For 11 crystals of three elements, the Fermi velocity and density were calculated with PW91, using GPAW. The results are given in the table below.

```
crystal	structure	mean Fermi velocity (×10⁵ m/s)	density (g/cm³)
AlCuAg	P3m1	9.486	7.2
LiInO	P4/mmm	7.409	5.5
AlNiAg	I4mm	7.214	7.5
Ni2SiGe	Pmm2	5.770	7.2
HfAlC2	P4/mmm	4.267	8.2
MnRh2Sn	Heusler	4.201	10.1
TiVC2	P4/mmm	4.165	5.3
Al2FeCo	Heusler	3.136	6.0
Mn2AlW	Heusler	2.287	10.4
NbMn2Al	Heusler	2.274	7.1
Mn2SeS	P3m1	1.532	3.8
```

The density is highest for Mn2AlW, at 10.4 g/cm³, and lowest for Mn2SeS, at 3.8 g/cm³. In this set of crystals, the density does not follow the Fermi velocity in any recognizable way. For MnRh2Sn and TiVC2, the Fermi velocity is nearly equal (4.201 ×10⁵ m/s and 4.165 ×10⁵ m/s), while the density differs markedly (10.1 g/cm³ and 5.3 g/cm³).